Tungsten-doped crystals that contain niobium: substitution energy, change in volume per atom and distance to the site's neighbours

What follows is a table of 11 tungsten-doped crystals that contain niobium. The substitution energy, change in volume per atom and distance to the site's neighbours given for each were calculated in the unnamed code with PBEsol.

```
crystal	crystal structure	defect	substitution energy (eV)	change in volume (%)	mean distance to neighbours (Å)
KNbO3	Amm2	W-doped, cell of 30 atoms	1.8	-2.11	1.938
MgTaNbO6	P-42_1m	W-doped, cell of 36 atoms	2.5	-0.11	1.940
Nb2Cu3O8	P-1	W-doped, cell of 26 atoms	1.0	-0.37	1.946
Ba2Nb5O9	P4/mmm	W-doped, cell of 32 atoms	1.9	-0.66	2.058
Zr3Hf2NbN6	P3m1	W-doped, cell of 48 atoms	2.3	-0.28	2.178
TiTaNb2C4	P2/m	W-doped, cell of 32 atoms	1.5	-0.54	2.179
TaNb4N5	P-6m2	W-doped, cell of 40 atoms	1.4	-0.33	2.185
Zr3NbC2N2	R-3m	W-doped, cell of 32 atoms	1.3	-0.63	2.216
NbPS4	I-4	W-doped, cell of 48 atoms	1.7	0.31	2.235
Nb	bcc	W-doped, cell of 32 atoms	-0.1	-0.39	2.799
Nb3Pt	Pm-3n	W-doped, cell of 32 atoms	0.6	-0.39	2.963
```

A higher substitution energy mostly goes together with a smaller distance to the site's neighbours in this table, although some crystals depart from this. Exceptions exist, and W-doped NbPS4 and W-doped Nb2Cu3O8 provide one. Although W-doped NbPS4 has the higher substitution energy of the two, 1.7 eV against 1.0 eV, its distance to the site's neighbours of 2.235 Å is larger than that of W-doped Nb2Cu3O8, 1.946 Å. All defects considered here are neutral. Their energies refer to exchange of atoms with the pure elements.